### Point defects in crystals that contain oxygen: calculated change in volume per atom and maximum gap near the Fermi level

For 9 point defects in crystals that contain oxygen we calculated the change in volume per atom and maximum gap near the Fermi level with HISS+SOC, using the unnamed plane-wave code. The results are collected in the table below.

```
crystal,crystal structure,defect,change in volume (%),max. gap near the Fermi level (eV)
BaMg2P2O8,R-3,25% As,2.1,7.95
LaAsO4,I4_1/a,"P-doped, cell of 60 atoms",-0.7,7.46
BaTiO3,R3m,"Mg-doped, cell of 45 atoms",-1.0,4.77
Ta2O5,Cmmm,8.33% Bi,0.9,4.37
ZnAl2O4,spinel,25% Se,3.8,4.13
MgBi2O6,P4_2/mnm,12.5% As,-3.3,2.36
La2Zn2SbAsO2,P4mm,"Cd-doped, cell of 32 atoms",1.1,1.00
Bi2SeO2,I4/mmm,20% Te,2.1,0.98
Bi2TeO2,I4/mmm,25% Sb,1.6,0.43
```

No clear trend links maximum gap near the Fermi level to change in volume per atom in this set of crystals.